For 11 crystals of the CsCl type, the following table gives the Fermi velocity and density of states near the Fermi level. These values come from calculations with LDA, carried out in VASP 6.6.1.

```
crystal	mean Fermi velocity (×10⁵ m/s)	DOS within 0.2 eV of the Fermi level (states/eV per atom)
LiAg	10.133	0.301
InRh	4.077	0.559
YCu	5.880	0.577
AlRu	5.728	0.768
CuRu	4.057	1.141
TaCo	3.730	1.461
MnMo	3.344	1.487
FeNi	2.405	1.608
NiPd	3.101	1.629
SrLa	2.706	1.675
TmCd	0.719	5.297
```

If we order the crystals by Fermi velocity, we see that those with a higher Fermi velocity mostly have a lower density of states near the Fermi level, though not in every case. YCu and InRh run against this tendency. YCu has the higher Fermi velocity (5.880 ×10⁵ m/s against 4.077 ×10⁵ m/s), while its density of states near the Fermi level of 0.577 states/eV per atom is higher than the 0.559 states/eV per atom of InRh. The density of states near the Fermi level ranges from 0.301 states/eV per atom for LiAg up to 5.297 states/eV per atom for TmCd, so these two crystals mark the lowest and the highest density of states near the Fermi level in the table.